Band gap, surface energy and density of states near the Fermi level of films that contain zinc

The table lists the band gap, surface energy and density of states near the Fermi level of 10 films that contain zinc. All values were calculated with PBEsol in GPAW.

```json
[
  {"crystal": "Hf4ZnSn(010)", "crystal structure": "C2/m", "film": "5.4 Å", "band gap (eV)": 0.00, "surface energy (J/m²)": 2.02, "DOS within 0.2 eV of the Fermi level (states/eV per atom)": 1.0},
  {"crystal": "ZrHfZn(110)", "crystal structure": "I4mm", "film": "6.8 Å", "band gap (eV)": 0.00, "surface energy (J/m²)": 1.89, "DOS within 0.2 eV of the Fermi level (states/eV per atom)": 1.0},
  {"crystal": "ZnPt3(111)", "crystal structure": "Cu3Au type", "film": "6.7 Å", "band gap (eV)": 0.00, "surface energy (J/m²)": 1.74, "DOS within 0.2 eV of the Fermi level (states/eV per atom)": 1.0},
  {"crystal": "Ca2ZnAg(010)", "crystal structure": "Amm2", "film": "8.1 Å", "band gap (eV)": 0.00, "surface energy (J/m²)": 0.75, "DOS within 0.2 eV of the Fermi level (states/eV per atom)": 0.8},
  {"crystal": "ZnGaNi2(110)", "crystal structure": "P4/mmm", "film": "4.0 Å", "band gap (eV)": 0.00, "surface energy (J/m²)": 1.57, "DOS within 0.2 eV of the Fermi level (states/eV per atom)": 0.7},
  {"crystal": "CaZnAg(001)", "crystal structure": "C2/m", "film": "10.6 Å", "band gap (eV)": 0.00, "surface energy (J/m²)": 0.71, "DOS within 0.2 eV of the Fermi level (states/eV per atom)": 0.6},
  {"crystal": "ZnAl2(001)", "crystal structure": "Immm", "film": "4.2 Å", "band gap (eV)": 0.00, "surface energy (J/m²)": 1.09, "DOS within 0.2 eV of the Fermi level (states/eV per atom)": 0.4},
  {"crystal": "MgZn2(001)", "crystal structure": "C2/c", "film": "7.2 Å", "band gap (eV)": 0.00, "surface energy (J/m²)": 0.58, "DOS within 0.2 eV of the Fermi level (states/eV per atom)": 0.3},
  {"crystal": "ZnSnN2(11-20)", "crystal structure": "P-6m2", "film": "5.4 Å", "band gap (eV)": 0.00, "surface energy (J/m²)": 1.09, "DOS within 0.2 eV of the Fermi level (states/eV per atom)": 0.3},
  {"crystal": "SrZn2N2(110)", "crystal structure": "P2/m", "film": "7.6 Å", "band gap (eV)": 0.00, "surface energy (J/m²)": 0.30, "DOS within 0.2 eV of the Fermi level (states/eV per atom)": 0.2}
]
```

The highest surface energy here is 2.02 J/m², for Hf4ZnSn(010). The lowest is 0.30 J/m², for SrZn2N2(110). Where the surface energy is higher, the density of states near the Fermi level is mostly higher too. Compare ZnSnN2(11-20) with CaZnAg(001). The surface energy of ZnSnN2(11-20) is higher, at 1.09 J/m² versus 0.71 J/m². Its density of states near the Fermi level, at 0.3 states/eV per atom versus 0.6 states/eV per atom, is lower all the same.